The following values of ionisation energy, electron affinity and minimum direct gap were obtained from LDA calculations in VASP for 8 films that contain fluorine. The geometries used here come from a relaxation carried out beforehand with PBE.

| crystal | crystal structure | film | ionisation energy (eV) | electron affinity (eV) | minimum direct gap (eV) |
|---|---|---|---|---|---|
| K2SiBrF5(110) | – | 12 Å, Br at the surface | 4.30 | 2.89 | 1.410 |
| SrF2(311) | fluorite | 5.3 Å | 6.50 | 1.64 | 4.869 |
| K2SiF6(110) | – | 12 Å, F at the surface | 8.62 | 1.98 | 6.641 |
| BaF2(111) | fluorite | 10.9 Å | 7.61 | 1.59 | 6.051 |
| KCaCO3F(11-20) | P-6m2 | 7.7 Å | 6.01 | 2.24 | 3.771 |
| BaClF(100) | P4/nmm | 11.1 Å | 6.36 | 1.46 | 4.898 |
| Pb2PF(11-20) | R-3m | 4.2 Å | 4.33 | 3.31 | 1.425 |
| AgHF2(10-10) | R-3m | 8.9 Å | 6.72 | 5.97 | 0.756 |

The largest minimum direct gap in the table belongs to K2SiF6(110), at 6.641 eV, and the smallest to AgHF2(10-10), at 0.756 eV. Crystals with a larger electron affinity tend to have a smaller minimum direct gap. One exception concerns K2SiF6(110) and BaClF(100). The electron affinity is larger for K2SiF6(110) (1.98 eV) than for BaClF(100) (1.46 eV), while the minimum direct gap of K2SiF6(110), at 6.641 eV, is larger than that of BaClF(100), at 4.898 eV.